### Computed longitudinal speed of sound, band gap and volume per atom for crystals of three elements

Here are the longitudinal speed of sound, band gap and volume per atom of 12 crystals of three elements, as obtained from AM05 calculations with SIESTA.

```
crystal  structure  longitudinal speed of sound (km/s)  band gap (eV)  volume per atom (Å³)
TaMoC2      P4/mmm                                 7.3          0.000                  10.5
LiNbO3         R3c                                 6.4          3.345                  10.7
ZnIn2O4     spinel                                 5.8          1.255                  13.0
Al2SbP       P-4m2                                 5.8          0.621                  24.9
FeRu2Sn    Heusler                                 5.7          0.000                  14.6
BaYO3         Imma                                 5.3          0.000                  16.7
Hg3PbS4      P-43m                                 3.3          0.866                  27.5
K2ICl       P4/mmm                                 2.9          4.446                  39.7
K4I3Cl       Pm-3m                                 2.6          4.256                  42.8
Cs4IBr3      Im-3m                                 2.4          4.252                  42.3
Cs2CrF6      Fm-3m                                 2.3          0.000                  19.9
Cs3KAu4      Im-3m                                 1.8          0.266                  35.9
```

The volume per atom and the longitudinal speed of sound tend to move in opposite directions in this table. An exception to this is K2ICl compared with Cs2CrF6. Its volume per atom is larger (39.7 Å³ against 19.9 Å³), and still its longitudinal speed of sound (2.9 km/s) is higher than that of Cs2CrF6 (2.3 km/s).